Crystals that contain tin compared by volume per atom, bulk modulus, shear modulus and maximum zone-centre phonon frequency without LO shift

We take 10 crystals that contain tin and compare their volume per atom, bulk modulus, shear modulus and maximum zone-centre phonon frequency without LO shift, calculated with PBEsol using the unnamed plane-wave code.

```
crystal    structure  volume per atom (Å³)  bulk modulus (GPa)  shear modulus (GPa)  max. phonon at Γ, no LO shift (cm⁻¹)
Ba2RuSnO6      Fm-3m                  13.4              156.38                   92                                724.03
MoSnO4          Cmmm                  11.8              210.89                   88                                712.72
Hf2SiSnO8      I-4m2                  11.9              208.22                   68                                933.85
Si7Sn3           R3m                  24.0               70.05                   41                                470.35
Ge7Sn           P3m1                  24.2               62.34                   39                                274.72
Th2Sn         I4/mcm                  30.0               79.94                   38                                168.60
SnPb6Se7        R-3m                  28.1               53.67                   31                                152.77
GeSn2Se2S       P3m1                  23.9               48.57                   27                                211.62
In3Sn             Cm                  28.8               39.22                   12                                159.31
SnO2           I-42d                  22.1               13.31                    6                                793.80
```

As the maximum zone-centre phonon frequency without LO shift goes up, the volume per atom mostly goes down. Compare Th2Sn and SnPb6Se7. The maximum zone-centre phonon frequency without LO shift of Th2Sn is higher (168.60 cm⁻¹ against 152.77 cm⁻¹), but its volume per atom is larger (30.0 Å³ against 28.1 Å³). Compare SnO2 with MoSnO4 as well. The maximum zone-centre phonon frequency without LO shift is higher for SnO2, 793.80 cm⁻¹ against 712.72 cm⁻¹, yet the volume per atom of SnO2 is larger: 22.1 Å³ against 11.8 Å³ for MoSnO4. Looking at volume per atom, the range runs from 11.8 Å³ for MoSnO4 up to 30.0 Å³ for Th2Sn.